### Computed formation energy, density and lattice parameter a across crystals of space group P3m1 that contain arsenic

The formation energy, density and lattice parameter a of 10 crystals of space group P3m1 that contain arsenic were computed in UPET at the PET-MAD-S 1.6+D3(BJ) level and are listed here.

| crystal | formation energy (eV/atom) | density (g/cm³) | a (Å) |
|---|---|---|---|
| Ga6As5P | -0.4373 | 5.2 | 3.95 |
| Ga3As2P | -0.4467 | 5.0 | 3.92 |
| Ga5InAs6 | -0.4016 | 5.4 | 4.02 |
| In6As5P | -0.3566 | 5.5 | 4.26 |
| Al6As5P | -0.6048 | 3.5 | 3.97 |
| Al3Ga2InAs6 | -0.4821 | 4.6 | 4.03 |
| GaInAsN | -0.1678 | 6.1 | 3.74 |
| AlInAsP | -0.4562 | 4.3 | 4.06 |
| CuBiAsCl | -0.2884 | 5.9 | 3.88 |
| Al4GaInAs6 | -0.5095 | 4.4 | 4.03 |

GaInAsN has the highest formation energy, -0.1678 eV/atom, while Al6As5P has the lowest, -0.6048 eV/atom. Where the formation energy is higher, the density is usually higher too. AlInAsP and Al3Ga2InAs6 run against this tendency: AlInAsP has the higher formation energy (-0.4562 eV/atom against -0.4821 eV/atom), yet its density is lower, 4.3 g/cm³ against 4.6 g/cm³. In the series Al6As5P -0.6048 eV/atom, Ga6As5P -0.4373 eV/atom, In6As5P -0.3566 eV/atom, one element moves down a group, and the formation energy rises at each step. Some of these crystals exist only on paper, and calculations of this kind do not show which can be made.